How platinum-doped crystals compare: distance to the site's neighbours, change in volume per atom and density of states near the Fermi level

The unnamed code was used to compute the distance to the site's neighbours, change in volume per atom and density of states near the Fermi level of 15 platinum-doped crystals with PBEsol. The table collects the results.

| crystal | crystal structure | defect | mean distance to neighbours (Å) | change in volume (%) | DOS within 0.4 eV of the Fermi level (states/eV per atom) |
|---|---|---|---|---|---|
| CuAu | P4/mmm | Pt-doped, cell of 32 atoms | 2.699 | −0.489 | 0.3 |
| AlPd | P2_13 | Pt-doped, cell of 32 atoms | 2.781 | 0.061 | 0.3 |
| CuPd | CsCl type | Pt-doped, cell of 32 atoms | 2.567 | 0.089 | 1.1 |
| In3Pd2 | P-3m1 | Pt-doped, cell of 30 atoms | 2.881 | 0.097 | 0.3 |
| PdTe2 | CdI2 type | Pt-doped, cell of 27 atoms | 2.686 | 0.239 | 0.4 |
| Pd2Si | P-62m | Pt-doped, cell of 27 atoms | 2.411 | 0.265 | 0.2 |
| Rh3Si2 | P-3m1 | Pt-doped, cell of 30 atoms | 2.674 | 0.570 | 0.2 |
| MoP2 | Cmc2_1 | Pt-doped, cell of 36 atoms | 2.531 | 0.804 | 0.2 |
| TiN | rock salt | Pt-doped, cell of 54 atoms | 2.179 | 0.908 | 0.4 |
| V3Co | Pm-3n | Pt-doped, cell of 32 atoms | 2.630 | 1.498 | 1.1 |
| NiPdSiGe | Pmc2_1 | Pt-doped, cell of 32 atoms | 2.490 | 1.592 | 0.3 |
| ZrNi3 | P6_3/mmc | Pt-doped, cell of 24 atoms | 2.657 | 1.745 | 0.4 |
| Ni2Si3 | P6_3/mmc | Pt-doped, cell of 30 atoms | 2.472 | 2.000 | 0.3 |
| FeCo4Ni4 | I4/mmm | Pt-doped, cell of 27 atoms | 2.512 | 2.045 | 1.1 |
| Co2NiS4 | spinel | Pt-doped, cell of 28 atoms | 2.349 | 2.376 | 0.5 |

Sort the crystals by distance to the site's neighbours, and the change in volume per atom mostly falls as you go. Not every crystal fits. Pt-doped ZrNi3 has a larger distance to the site's neighbours than Pt-doped Pd2Si, 2.657 Å against 2.411 Å. Yet its change in volume per atom is larger, 1.745 % against 0.265 %. Pt-doped Co2NiS4 has the largest change in volume per atom in the table, at 2.376 %. Pt-doped CuAu has the smallest, at −0.489 %.